### Mean nearest-neighbour distance, band gap and surface energy of films that contain calcium

Values of mean nearest-neighbour distance, band gap and surface energy for 10 films that contain calcium follow. They were calculated with PBEsol in Quantum ESPRESSO.

| crystal | crystal structure | film | mean nearest-neighbour distance (Å) | band gap (eV) | surface energy (J/m²) |
|---|---|---|---|---|---|
| CaAgP(10-10) | P-62m | 6.0 Å | 2.65 | 0.000 | 1.156 |
| Ca2AuN(010) | Cmcm | 9.7 Å | 2.48 | 0.000 | 0.671 |
| SrCaNi4As4(010) | C2/m | 4.1 Å | 2.39 | 0.000 | 0.931 |
| Ca3Au(100) | Pnma | 3.9 Å | 3.04 | 0.000 | 0.596 |
| CaHgSb(10-10) | P-62m | 6.9 Å | 3.07 | 0.000 | 0.526 |
| Ca2IN(11-20) | R-3m | 3.8 Å | 2.46 | 1.437 | 0.439 |
| CaSnO3(0001) | R-3 | 15.2 Å | 2.10 | 3.029 | 0.852 |
| SrCaTi2O6(100) | I-42m | 5.4 Å | 1.94 | 3.289 | 0.918 |
| CaCdS2O8(010) | Amm2 | 10.4 Å | 1.62 | 3.624 | 0.233 |
| CaCdF4(100) | C2/m | 18.7 Å | 2.33 | 4.288 | 0.402 |

Crystals with a larger mean nearest-neighbour distance mostly have a smaller band gap. The trend does not hold for CaCdF4(100) and SrCaTi2O6(100). CaCdF4(100) has the larger mean nearest-neighbour distance, 2.33 Å against 1.94 Å, but its band gap is larger, 4.288 eV against 3.289 eV. Of all entries, CaHgSb(10-10) has the largest mean nearest-neighbour distance and CaCdS2O8(010) the smallest mean nearest-neighbour distance, at 3.07 Å and 1.62 Å.